### Density and Young's modulus of crystals that contain zinc, calculated values

For 15 crystals that contain zinc, the density and Young's modulus given below were calculated at the PET-MAD-S 1.6 level using UPET 0.3.1.

| crystal | density (g/cm³) | Young's modulus (GPa) |
|---|---|---|
| Ti3TaZn2Si2 (Cmcm) | 7.1 | 143 |
| ZnHg2Te2S (Cm) | 7.0 | 45 |
| ZnHg2S3 (Imm2) | 6.6 | 51 |
| ZnCd4Hg3Se8 (Cm) | 6.4 | 42 |
| Zn2Ge (antifluorite) | 6.3 | 66 |
| TiZn (CsCl type) | 6.1 | 81 |
| ZnHgS2 (Pmn2_1) | 6.1 | 57 |
| SrZn2Ga2 (Imm2) | 5.9 | 84 |
| Zn2SiSnN4 (Pc) | 5.9 | 229 |
| Zn2GeSnAs4 (I-4) | 5.4 | 90 |
| Zn6Te3Se2S (P31m) | 5.3 | 68 |
| NaZn3Al (P6/mmm) | 4.7 | 50 |
| ZnBeGe2As2P2 (C2) | 4.5 | 121 |
| Cs2CaZnBr6 (Fm-3m) | 4.3 | 34 |
| ZnCN2 (R-3m) | 4.1 | 101 |

- The highest Young's modulus in the table belongs to Zn2SiSnN4 (229 GPa). The lowest belongs to Cs2CaZnBr6 (34 GPa).
- The Young's modulus and the density of these crystals do not appear to be related in any systematic way.
- ZnHg2S3 and NaZn3Al have nearly the same Young's modulus (51 GPa and 50 GPa) but clearly different values of density (6.6 g/cm³ and 4.7 g/cm³).